This entry collects maximum shift of a host atom and gap between filled and empty levels for 7 oxygen vacancies in crystals that contain oxygen. The values come from r2SCAN calculations carried out in VASP.

| crystal | crystal structure | defect | max. shift of a host atom (Å) | gap between filled and empty levels (eV) |
|---|---|---|---|---|
| LaP3O9 | C222_1 | O vacancy (site 1 of 5), cell of 25 atoms | 0.573 | 5.219 |
| Al3GaO6 | R3 | O vacancy (site 2 of 2), cell of 39 atoms | 0.516 | 4.349 |
| Hf2SiGeO8 | I-4 | O vacancy (next to 1 Si), cell of 23 atoms | 0.202 | 2.852 |
| MgSb2O6 | P4_2/mnm | O vacancy (site 1 of 2), cell of 35 atoms | 0.226 | 1.343 |
| In2O3 | Ia-3 | O vacancy, cell of 39 atoms | 0.146 | 1.267 |
| YNbO4 | C2/c | O vacancy (4-fold site), cell of 23 atoms | 0.094 | 1.175 |
| HfTiO4 | P2_12_12 | O vacancy (next to 2 Hf and 1 Ti), cell of 23 atoms | 0.116 | 0.413 |

In terms of maximum shift of a host atom, the O vacancy in LaP3O9 comes top with 0.573 Å and the O vacancy in YNbO4 bottom with 0.094 Å. Where the maximum shift of a host atom is larger, the gap between filled and empty levels is usually larger too, although the relation is not strict. Compare the O vacancy in MgSb2O6 and the O vacancy in Hf2SiGeO8: the maximum shift of a host atom is larger for the O vacancy in MgSb2O6 (0.226 Å as opposed to 0.202 Å), yet the gap between filled and empty levels of the O vacancy in MgSb2O6 is smaller, at 1.343 eV against 2.852 eV.